Calculated values of change in volume per atom, density of states near the Fermi level and distance to the site's neighbours for point defects in crystals that contain carbon

For 9 point defects in crystals that contain carbon, we calculated the change in volume per atom, density of states near the Fermi level and distance to the site's neighbours with PBE, using VASP. The results are given below.

| crystal | crystal structure | defect | change in volume (%) | DOS within 0.4 eV of the Fermi level (states/eV per atom) | mean distance to neighbours (Å) |
|---|---|---|---|---|---|
| Zr3HfC2N2 | Cm | 25% S | 5.54 | 0.3 | 2.50 |
| Ti3NbAl2C2 | P3m1 | 25% Ge | 5.41 | 0.5 | 2.76 |
| Ta2Nb4C3N3 | P3m1 | 11.1% Si | 2.78 | 0.4 | 2.40 |
| ZrTaAlC | P-3m1 | 25% Pb | 2.55 | 0.4 | 3.18 |
| HfTaNbC3 | P-3m1 | Zr-doped, cell of 36 atoms | 0.22 | 0.3 | 2.31 |
| Hf2Ti3C5 | R-3m | 16.7% W | 0.02 | 0.2 | 2.20 |
| HfMoC | P3m1 | O-doped, cell of 27 atoms | -0.05 | 0.5 | 2.25 |
| Hf2VC3 | P2/m | 25% Sc | -0.22 | 0.3 | 2.35 |
| HfTaC2 | R-3m | 25% W | -1.03 | 0.3 | 2.23 |

Where the change in volume per atom is larger, the distance to the site's neighbours is usually larger too. Zr3HfC2N2 with 25% S departs from this trend. Its change in volume per atom is larger than that of ZrTaAlC with 25% Pb (5.54 % against 2.55 %), yet its distance to the site's neighbours is smaller (2.50 Å against 3.18 Å). Separating the 6 crystals that contain hafnium from the rest gives a mean change in volume per atom of 0.75 % for this group and 3.58 % for the remainder.